Mean nearest-neighbour distance and surface energy across a set of films with (100) faces

Using SevenNet with SevenNet-l3i5, I calculated the mean nearest-neighbour distance and surface energy of 18 films with (100) faces, as listed below.

| crystal | crystal structure | film | mean nearest-neighbour distance (Å) | surface energy (J/m²) |
|---|---|---|---|---|
| Ga2O3(100) | C2/m | 6.1 Å | 1.8872 | 0.40 |
| Al2Ga3As5(100) | I-4m2 | 4.0 Å | 2.4227 | 0.49 |
| TaInS2O2(100) | Cmmm | 6.8 Å | 2.0800 | 0.53 |
| CuAu3Sn4(100) | C2/m | 16.1 Å | 2.7192 | 0.57 |
| Ba2Sr2P2O(100) | I4/mmm | 7.2 Å | 2.8240 | 0.60 |
| BaTa2O6(100) | Pbam | 12.2 Å | 2.0200 | 0.73 |
| AlGa2P3(100) | I-4m2 | 7.7 Å | 2.3437 | 0.77 |
| SrNi2As2(100) | I4/mmm | 4.2 Å | 2.3846 | 0.79 |
| GeO2(100) | rutile | 11.2 Å | 1.8778 | 0.79 |
| MgNb2O6(100) | P-42_1m | 9.5 Å | 1.8975 | 0.79 |
| ZrTiO4(100) | C2/m | 18.2 Å | 1.9195 | 0.81 |
| MgSiO3(100) | C2/m | 10.3 Å | 1.7843 | 0.93 |
| CePt2Si2(100) | P4/nmm | 8.4 Å | 2.5478 | 1.17 |
| NiSi(100) | Pnma | 10.3 Å | 2.2950 | 1.91 |
| Al4Co3Ni2Ru3(100) | P2/m | 12.1 Å | 2.4528 | 2.08 |
| MoSi2(100) | I4/mmm | 4.8 Å | 2.4866 | 2.18 |
| Ni5Pt(100) | C2/m | 12.2 Å | 2.5003 | 2.21 |
| NbCr2WN2(100) | P4/nmm | 4.5 Å | 1.9542 | 2.54 |

In terms of surface energy, NbCr2WN2(100) was at the top with 2.54 J/m² and Ga2O3(100) at the bottom with 0.40 J/m². I could not see any clear link between the mean nearest-neighbour distance and the surface energy in these results. The 4 crystals that contain nickel had a mean surface energy of 1.75 J/m², against 0.95 J/m² for the rest. Al2Ga3As5(100) and Al4Co3Ni2Ru3(100) had nearly the same mean nearest-neighbour distance (2.4227 Å and 2.4528 Å) but clearly different surface energy: 0.49 J/m² against 2.08 J/m².